# How films with (11-20) faces that contain germanium compare in electron affinity, ionisation energy and band gap

For 8 films with (11-20) faces that contain germanium, the electron affinity, ionisation energy and band gap were calculated with PBE in CP2K, and the table gathers the results. Before these calculations, the crystal structures were relaxed with PBEsol.

```
crystal         crystal structure             film  electron affinity (eV)  ionisation energy (eV)  band gap (eV)
Si5Ge(11-20)                 P3m1  5.8 Å, H-capped                   3.276                     4.8            1.5
SiGe2(11-20)                 P3m1  5.9 Å, H-capped                   3.156                     4.7            1.5
GeSnTeS(11-20)                R3m            4.1 Å                   3.735                     4.8            1.0
Si3Ge2C(11-20)               P3m1            3.6 Å                   4.336                     4.9            0.5
TaGe2Sb(11-20)                R3m            3.7 Å                   4.329                     4.8            0.5
Mg4SiGe(11-20)               R-3m            9.0 Å                   3.372                     3.8            0.5
SiGe2C(11-20)                P3m1            3.5 Å                   4.467                     4.9            0.4
Si2Ge5C(11-20)               P3m1            9.4 Å                   4.307                     4.5            0.2
```

Crystals with a larger electron affinity tend to have a higher ionisation energy as well. Si2Ge5C(11-20) and Si5Ge(11-20) do not fit the pattern. The electron affinity of Si2Ge5C(11-20), 4.307 eV, is larger than that of Si5Ge(11-20), 3.276 eV, but its ionisation energy is lower: 4.5 eV versus 4.8 eV.